Sheets that contain sulfur, computed minimum direct gap and mean nearest-neighbour distance

For 15 sheets that contain sulfur, the minimum direct gap and mean nearest-neighbour distance were calculated with rVV10 using the unnamed code. The results are collected in the following table.

```
crystal              form  minimum direct gap (eV)  mean nearest-neighbour distance (Å)
SbS2             2 layers                    1.219                               2.3451
As2Te2S      single layer                    1.081                               2.8154
Bi4Sb2Te8S   single layer                    1.017                               3.0732
Mo2Te3S          2 layers                    0.684                               2.6002
HfSn3S8      single layer                    0.861                               2.6015
Pt2Sn2Se5S3  single layer                    1.383                               2.5410
Th2SeS5      single layer                    1.957                               2.5443
MoSeS            3 layers                    1.365                               2.4768
GeS              2 layers                    1.579                               2.4658
Sb6Te4Se4S   single layer                    0.968                               2.9494
GeSnSeS      single layer                    1.375                               2.5751
V2Pd3S8      single layer                    1.728                               2.2007
Ge3SnSe2S2   single layer                    1.391                               2.5330
ScGe2SbS5    single layer                    0.961                               2.6738
WMoTe3S          2 layers                    1.027                               2.5985
```

There is a general tendency for the mean nearest-neighbour distance to be smaller in crystals whose minimum direct gap is larger. The tendency does not hold for Th2SeS5 and SbS2. Although the minimum direct gap of Th2SeS5 is larger (1.957 eV, compared with 1.219 eV), its mean nearest-neighbour distance of 2.5443 Å is larger than the 2.3451 Å of SbS2. The comparison of Bi4Sb2Te8S with Mo2Te3S gives one more exception. Bi4Sb2Te8S has the larger minimum direct gap (1.017 eV, against 0.684 eV for Mo2Te3S), while its mean nearest-neighbour distance of 3.0732 Å is nonetheless larger than the 2.6002 Å found for Mo2Te3S. Of the crystals in the table, 5 contain tellurium. Their mean minimum direct gap is 0.955 eV, while that of the other crystals is 1.382 eV. The largest minimum direct gap in the table belongs to Th2SeS5, at 1.957 eV. The smallest belongs to Mo2Te3S, at 0.684 eV.